Gap between filled and empty levels and defect formation energy for point defects in crystals that contain magnesium

Below are 11 point defects in crystals that contain magnesium with their gap between filled and empty levels and defect formation energy. All values come from PBEsol calculations run in Quantum ESPRESSO.

```
crystal     crystal structure                                                                             defect  gap between filled and empty levels (eV)  defect formation energy (eV)
MgCdSn2O6                  R3                                                       Mg vacancy, cell of 39 atoms                                      0.00                         9.246
Mg2Ga3InO8               R-3m                                                       Mg vacancy, cell of 27 atoms                                      0.00                         8.823
MgZn2O3                  C2/m                                          O vacancy (site 2 of 4), cell of 23 atoms                                      1.22                         4.764
Mg5CdO6                  C2/m                                O vacancy (next to 2 Cd and 4 Mg), cell of 23 atoms                                      2.05                         4.511
MgZn3S4                  P3m1  S vacancy (site 1 of 4), +1% biaxial strain in the (0001) plane, cell of 31 atoms                                      1.62                         3.805
Mg6ZnO7                  C2/m                                  Zn-on-Mg antisite (site 2 of 3), cell of 42 atoms                                      3.49                         2.800
MgCuP                    Pnma                                                        P vacancy, cell of 23 atoms                                      0.00                         2.514
MgZn2Cd3O6               P3m1                                          O vacancy (site 3 of 6), cell of 35 atoms                                      0.03                         2.160
MgZnSn2O6                  R3                                                Sn-on-Zn antisite, cell of 40 atoms                                      0.79                         1.775
MgZn3HgS5                 R3m                                S vacancy (next to 3 Hg and 1 Zn), cell of 29 atoms                                      1.65                         0.974
Mg2Si            antifluorite                                                  Cu interstitial, cell of 25 atoms                                      0.00                         0.726
```

Knowing the defect formation energy of a crystal in this table says little about its gap between filled and empty levels. The mean defect formation energy is 4.868 eV for the 7 crystals that contain oxygen and 2.005 eV for all others.